### Crystals of three elements: Fermi velocity and density of states near the Fermi level

For 14 crystals of three elements, the Fermi velocity and density of states near the Fermi level were calculated with WC in SIESTA, and the results are collected below. The calculations use crystal structures that had already been relaxed with another method, PBEsol. The mean atomic mass listed here follows from the formula and is not an outcome of the calculations.

```
crystal                mean atomic mass (u)  mean Fermi velocity (×10⁵ m/s)  DOS within 0.2 eV of the Fermi level (states/eV per atom)
CrCdSe2 (R3m)                          80.6                           3.091                                                      0.507
V2FeRu (P4/mmm)                        64.7                           2.307                                                      1.176
MnRh2Ge (Heusler)                      83.3                           3.905                                                      0.499
Mn2PdPt (F-43m)                       102.8                           3.243                                                      0.988
ZrWC2 (P-6m2)                          74.8                           3.117                                                      0.646
Al2CuRu (P4/mmm)                       54.6                           6.688                                                      0.295
FeCoPt2 (I-4m2)                       126.2                           3.061                                                      0.867
Co2AgPd (P2/m)                         83.0                           2.817                                                      1.171
Fe2PdPt (Pmmm)                        103.3                           4.479                                                      0.641
NbMoN2 (P-3m1)                         54.2                           6.122                                                      0.382
TaNiSi (half-Heusler)                  89.2                           3.876                                                      0.723
Ti2CuAu (P4mm)                         89.1                           3.923                                                      0.555
V2SiGe (Pmmm)                          50.6                           4.102                                                      0.700
MnNi2Sn (Heusler)                      72.8                           4.562                                                      0.628
```

Crystals with a higher Fermi velocity tend to have a lower density of states near the Fermi level. V2SiGe and CrCdSe2 provide a counterexample. The Fermi velocity of V2SiGe is higher (4.102 ×10⁵ m/s against 3.091 ×10⁵ m/s), but the density of states near the Fermi level of V2SiGe is higher (0.700 states/eV per atom against 0.507 states/eV per atom). Among these crystals, V2FeRu has the lowest Fermi velocity, 2.307 ×10⁵ m/s, and Al2CuRu the highest, 6.688 ×10⁵ m/s. For CrCdSe2 and FeCoPt2, the Fermi velocities nearly agree at 3.091 ×10⁵ m/s and 3.061 ×10⁵ m/s, while the densities of states near the Fermi level, 0.507 states/eV per atom and 0.867 states/eV per atom, are clearly apart.